# Crystals that contain vanadium: maximum zone-centre phonon frequency without LO shift and formation energy

Here we look at 8 crystals that contain vanadium. For each one, LDA calculations in SIESTA 5.4.2 gave the maximum zone-centre phonon frequency without LO shift and formation energy shown in the table.

<table>
<tr><th>crystal</th><th>structure</th><th>max. phonon at Γ, no LO shift (cm⁻¹)</th><th>formation energy (eV/atom)</th></tr>
<tr><td>TaVS5</td><td>I4mm</td><td>538.99</td><td>-0.55</td></tr>
<tr><td>VCoSi</td><td>half-Heusler</td><td>383.79</td><td>-0.65</td></tr>
<tr><td>VRuSi</td><td>half-Heusler</td><td>299.16</td><td>-0.23</td></tr>
<tr><td>TiV2</td><td>cubic Laves</td><td>346.00</td><td>0.09</td></tr>
<tr><td>VGe2Sb</td><td>R3m</td><td>264.39</td><td>0.20</td></tr>
<tr><td>NbVN2</td><td>P-3m1</td><td>623.30</td><td>-1.67</td></tr>
<tr><td>VSbC2</td><td>R3m</td><td>726.59</td><td>0.86</td></tr>
<tr><td>VPBr</td><td>P-6m2</td><td>315.74</td><td>-0.48</td></tr>
</table>

VSbC2 has the highest formation energy, 0.86 eV/atom, and NbVN2 the lowest, -1.67 eV/atom. Knowing the formation energy of a crystal here tells you little about its maximum zone-centre phonon frequency without LO shift.